## Worked example: the band gaps of crystals of four elements

The following table gives calculated values for the band gaps of 11 crystals of four elements. The calculations were carried out in Quantum ESPRESSO with PBE. It should be mentioned that the crystal structures were taken from an earlier relaxation with PBEsol. Only the mean atomic mass is not a calculated quantity here, as it follows from the formula.

| crystal | structure | mean atomic mass (u) | band gap (eV) |
|---|---|---|---|
| Si5GeSnC5 | P3m1 | 32.65 | 0.0 |
| Ta2Nb2CN2 | I-4m2 | 83.96 | 0.0 |
| Al3CoNiRh | P3m1 | 50.25 | 0.0 |
| MnGa2PbO6 | P-6m2 | 49.76 | 0.0 |
| Bi4PIO4 | C2/m | 105.78 | 0.3 |
| CsSr2AsI2 | P-6m2 | 106.15 | 0.7 |
| KSr2AsI2 | P-6m2 | 90.51 | 1.1 |
| Cs2SnPbCl6 | P4/mmm | 80.44 | 1.2 |
| ZrHfTi2O8 | Pmm2 | 41.12 | 2.3 |
| AlGa2InO6 | Cm | 37.72 | 2.4 |
| LaYAl2O6 | P4/mmm | 37.78 | 3.2 |

In this table, band gap and mean atomic mass show no clear relation to each other. The 3 crystals that contain aluminium have a mean band gap of 1.9 eV, while the others have a mean of 0.7 eV.

With PBE, calculated band gaps tend to be smaller than measured values.